Computed minimum optical phonon frequency and volume per atom of crystals of space group P4/mmm that contain chlorine

This table holds minimum optical phonon frequency and volume per atom of 6 crystals of space group P4/mmm that contain chlorine. None of it is measured. I calculated everything with PBE+D3(BJ) in VASP 6.6.1.

<table>
<tr><th>crystal</th><th>min. optical phonon at Γ (cm⁻¹)</th><th>volume per atom (Å³)</th></tr>
<tr><td>Cs2BrCl</td><td>37.25</td><td>37.598</td></tr>
<tr><td>RbKCl2</td><td>47.21</td><td>33.402</td></tr>
<tr><td>Cs2CaH2Cl2</td><td>35.37</td><td>30.506</td></tr>
<tr><td>Rb2CaH2Cl2</td><td>41.43</td><td>27.782</td></tr>
<tr><td>K2CaH2Cl2</td><td>52.40</td><td>25.825</td></tr>
<tr><td>Na2CaH2Cl2</td><td>-343.92</td><td>22.522</td></tr>
</table>

Cs2BrCl has the largest volume per atom in the table, 37.598 Å³. Na2CaH2Cl2 has the smallest, 22.522 Å³. The volume per atom does not track the minimum optical phonon frequency here, as far as I can see. Na2CaH2Cl2 22.522 Å³, K2CaH2Cl2 25.825 Å³, Rb2CaH2Cl2 27.782 Å³, Cs2CaH2Cl2 30.506 Å³: one element moves down the periodic table, and the volume per atom goes up at each step. Negative values in the table stand for imaginary frequencies. Where one appears, I take the structure to be unstable in this form.